Computed volume per atom and net spin moment per atom for crystals of space group P3m1

Using SIESTA 5.4.2 at the PBEsol level, the volume per atom and net spin moment per atom were worked out for 10 crystals of space group P3m1, as the table shows.

| crystal | volume per atom (Å³) | net moment per atom (μB) |
|---|---|---|
| CoCuAu | 13.386 | 0.00 |
| Zn5NiO6 | 11.654 | 0.17 |
| LaTiO3 | 12.908 | 0.20 |
| InCoCu | 13.974 | 0.30 |
| CoCuSe2 | 19.524 | 0.31 |
| Zn5FeTe6 | 28.568 | 0.32 |
| NbCrN2 | 11.497 | 0.33 |
| MnZn5Te6 | 29.124 | 0.42 |
| NiPt2Rh | 13.774 | 0.46 |
| MnCoNi | 10.742 | 1.19 |

No crystal in the table exceeded the volume per atom of MnZn5Te6, which came to 29.124 Å³, and none fell below the 10.742 Å³ of MnCoNi. Knowing the net spin moment per atom of a crystal here said little about its volume per atom. Among the 3 crystals that contain zinc, the volume per atom averaged 23.115 Å³, against 13.686 Å³ among the rest.